# Table of band gaps for crystals of space group Cm

This table gives band gaps for 15 crystals of space group Cm. The values are not measured. They were calculated with PBE, using GPAW 26.7.0. Before these calculations, the structures had been relaxed with rev-vdW-DF2, which is a different method. The mean atomic mass follows from the chemical formula alone, so it is not a calculated result.

```
crystal	mean atomic mass (u)	band gap (eV)
Al3InB2N6	25.12	1.09
ZnPb3O4	93.87	0.87
CdSn3O4	66.57	0.83
Mo4Te2SeS5	73.19	0.63
Mo4Te7S	109.09	0.55
PtSn2Se5S	95.49	0.54
ZnSn7O8	64.02	0.41
Sn2BiSb3Te8	130.89	0.19
SiTe3O	85.38	0.00
GeSn3Se4	93.08	0.00
InB5Sb2N4	39.03	0.00
MoSnSe2S2	72.79	0.00
MoGeSe2S2	65.11	0.00
Si2PbS	73.86	0.00
CoMoSe2S2	62.82	0.00
```

Knowing the band gap of a crystal in this table does not tell us much about its mean atomic mass. When comparing with measurements, expect band gaps from PBE to be smaller as a rule.